# Films with (11-20) faces that contain sulfur: ionisation energy, mean nearest-neighbour distance and minimum direct gap

Below you will find 10 films with (11-20) faces that contain sulfur, together with their ionisation energy, mean nearest-neighbour distance and minimum direct gap. These numbers were calculated using Quantum ESPRESSO 7.5 and PBE.

| crystal | crystal structure | film | ionisation energy (eV) | mean nearest-neighbour distance (Å) | minimum direct gap (eV) |
|---|---|---|---|---|---|
| CdS(11-20) | wurtzite | 6.3 Å | 6.08 | 2.506 | 1.976 |
| Cd5Te4S(11-20) | R3m | 4.6 Å | 5.51 | 2.701 | 1.946 |
| Zn4TeSe2S(11-20) | P3m1 | 8.2 Å | 5.57 | 2.409 | 1.881 |
| Zn2CdHgS4(11-20) | P3m1 | 8.0 Å | 5.99 | 2.378 | 1.648 |
| Zn2Hg2SeS3(11-20) | P3m1 | 6.1 Å | 5.93 | 2.389 | 1.593 |
| Pb5SeS4(11-20) | R-3m | 8.6 Å | 4.67 | 2.768 | 1.402 |
| Pb3Se2S(11-20) | P-3m1 | 8.7 Å | 4.73 | 2.819 | 1.302 |
| Cd5Se2S3(11-20) | R-3m | 4.0 Å | 5.38 | 2.530 | 1.074 |
| Y4CdAs4S(11-20) | R3m | 4.5 Å | 4.87 | 2.731 | 0.899 |
| Hg5Te2Se2S(11-20) | R3m | 9.0 Å | 5.23 | 2.639 | 0.652 |

The minimum direct gap ranges from 0.652 eV for Hg5Te2Se2S(11-20) up to 1.976 eV for CdS(11-20). In most cases, a crystal whose ionisation energy is higher also has a larger minimum direct gap.

Not every pair follows this. The minimum direct gap of Hg5Te2Se2S(11-20) (0.652 eV) is smaller than that of Pb5SeS4(11-20) (1.402 eV), even though Hg5Te2Se2S(11-20) has a higher ionisation energy, 5.23 eV against 4.67 eV. Zn2CdHgS4(11-20) and Cd5Te4S(11-20) form another exception: Zn2CdHgS4(11-20) has the higher ionisation energy (5.99 eV against 5.51 eV), yet its minimum direct gap of 1.648 eV is smaller than that of Cd5Te4S(11-20), which is 1.946 eV.